### Calculated onset of strong absorption and refractive index at 193 nm of crystals of three elements

The 8 crystals of three elements in the table below are compared by their onset of strong absorption and refractive index at 193 nm, which were computed with VASP at the r2SCAN (shifted to the PBE0 gap) level.

| crystal | structure | onset of absorption above 10 per μm (eV) | refractive index at 193 nm |
|---|---|---|---|
| Al6As5N | P31m | 3.998 | 2.48 |
| GaCuSe2 | I-42d | 3.057 | 2.87 |
| Ca3SnO | Pm-3m | 1.126 | 1.25 |
| Ca3SiO | Pm-3m | 1.233 | 1.30 |
| Al6AsN5 | P31m | 5.663 | 2.98 |
| Al2AsN | Cm | 3.987 | 2.67 |
| AlCuS2 | R3m | 3.641 | 2.83 |
| W3MoO12 | I4mm | 3.274 | 2.29 |

The onset of strong absorption ranges from 1.126 eV for Ca3SnO, which has the lowest onset of strong absorption, up to 5.663 eV for Al6AsN5, which has the highest onset of strong absorption. In most cases, the crystals with a higher refractive index at 193 nm are also the ones whose onset of strong absorption is higher, so the two properties tend to rise together. One exception can be seen when comparing GaCuSe2 with Al6As5N. Although GaCuSe2 has the higher refractive index at 193 nm (2.87 against 2.48), its onset of strong absorption of 3.057 eV is lower than that of Al6As5N, which is 3.998 eV.